Computed maximum zone-centre phonon frequency without LO shift, birefringence, minimum direct gap and minimum optical phonon frequency for crystals that contain sulfur

For 8 crystals that contain sulfur, the maximum zone-centre phonon frequency without LO shift, birefringence, minimum direct gap and minimum optical phonon frequency were calculated with PBEsol using the unnamed code. The results are tabulated below.

```
crystal    structure  max. phonon at Γ, no LO shift (cm⁻¹)  birefringence, extraordinary less ordinary index  minimum direct gap (eV)  min. optical phonon at Γ (cm⁻¹)
LiAlS2      P6_3/mmc                                 659.1                                             −0.32                     2.31                           −155.0
MgBe3SeS3        R3m                                 620.3                                              0.02                     2.27                             54.5
Be2AlCuS4      I-42m                                 568.6                                              0.02                     2.32                            125.7
SrLi2SnS4      I-42m                                 372.4                                             −0.04                     2.40                             96.2
K2GaInS4         I-4                                 357.2                                             −0.08                     2.18                             56.5
Cs4Au6S5        P31m                                 355.8                                             −0.28                     2.23                             22.1
RbInS2        I4/mcm                                 330.1                                              0.31                     2.15                             62.9
Cd4SeS3        P-43m                                 276.1                                              0.00                     0.85                             48.0
```

Crystals with a higher maximum zone-centre phonon frequency without LO shift mostly had a larger minimum direct gap as well. LiAlS2 and SrLi2SnS4 were one exception. Although LiAlS2 had the higher maximum zone-centre phonon frequency without LO shift (659.1 cm⁻¹, against 372.4 cm⁻¹ for SrLi2SnS4), its minimum direct gap of 2.31 eV was smaller than the 2.40 eV of SrLi2SnS4. The minimum direct gap was largest for SrLi2SnS4 (2.40 eV) and smallest for Cd4SeS3 (0.85 eV).

Where the table gave a negative phonon frequency, that frequency was imaginary, and the structure was therefore not stable in this form. The calculations left open whether each of these crystals can be made. Some were only ever described on paper.